## Computed longitudinal speed of sound, Poisson's ratio and transverse speed of sound of crystals that contain selenium

The table lists longitudinal speed of sound, Poisson's ratio and transverse speed of sound for 9 crystals that contain selenium, all calculated with PET-OMat-S in UPET 0.3.1.

```
crystal       structure  longitudinal speed of sound (km/s)  Poisson's ratio  transverse speed of sound (km/s)
Mg2Zn2SeS3         P3m1                                 5.2            0.328                              2.62
Zn4SeS3           P-43m                                 5.0            0.288                              2.74
Fe2Te3Se             Pm                                 5.0            0.235                              2.95
VAl4HgSe8         F-43m                                 4.4            0.329                              2.21
Zn6Se5S            P31m                                 4.4            0.293                              2.36
Cu3AsSe3S           R3m                                 4.1            0.375                              1.85
Na3BSeS2           C2/c                                 3.6            0.223                              2.14
GaAgHg2Se2S2       Fmm2                                 3.4            0.347                              1.62
SrAlGaSe4        P4/nbm                                 3.3            0.246                              1.93
```

Range of longitudinal speed of sound: from 3.3 km/s for SrAlGaSe4 up to 5.2 km/s for Mg2Zn2SeS3. Sorting by longitudinal speed of sound roughly sorts by transverse speed of sound as well, with a higher longitudinal speed of sound usually meaning a higher transverse speed of sound. Not every pair follows the tendency. The longitudinal speed of sound of Mg2Zn2SeS3 is higher than that of Fe2Te3Se (5.2 km/s versus 5.0 km/s), while its transverse speed of sound of 2.62 km/s is lower than the 2.95 km/s of Fe2Te3Se. The 3 crystals that contain zinc have a mean longitudinal speed of sound of 4.9 km/s, against 4.0 km/s for the rest.